### Crystals of four elements: band gap and effective electron mass

These are calculated values, not measured ones: band gap and effective electron mass for 14 crystals of four elements, computed with PBEsol using CP2K. Before these calculations, the structures had been relaxed with r2SCAN.

| crystal | band gap (eV) | electron mass (mₑ) |
|---|---|---|
| CaBiAsO6 (P312) | 1.839 | 0.40 |
| LuYGa2O6 (Imm2) | 3.625 | 0.40 |
| Hf2SiGeO8 (Imm2) | 2.455 | 0.41 |
| LaHfNO2 (Pmma) | 1.140 | 0.41 |
| Cs2SnBr3Cl3 (R3m) | 1.825 | 0.45 |
| LaLuMgO4 (I4mm) | 2.761 | 0.50 |
| Lu2ScAlO6 (C2/m) | 3.793 | 0.54 |
| BaZr2PbO6 (Pmm2) | 3.256 | 0.64 |
| ScInB2S6 (R-3) | 1.162 | 0.78 |
| Rb2TiCu2S4 (P4_2/mcm) | 1.569 | 0.81 |
| KLiNb2O6 (R3m) | 2.531 | 0.83 |
| CaCdC2O6 (R-3) | 3.473 | 0.84 |
| CaMgHN (C2) | 2.322 | 0.99 |
| Lu3Y3Ta2O14 (C2) | 3.439 | 1.14 |

The band gap ranges from 1.140 eV for LaHfNO2 up to 3.793 eV for Lu2ScAlO6. The band gap does not follow the effective electron mass in any clear way across these crystals. For the 4 crystals that contain lutetium, the mean band gap comes to 3.405 eV, compared with 2.157 eV for all other entries.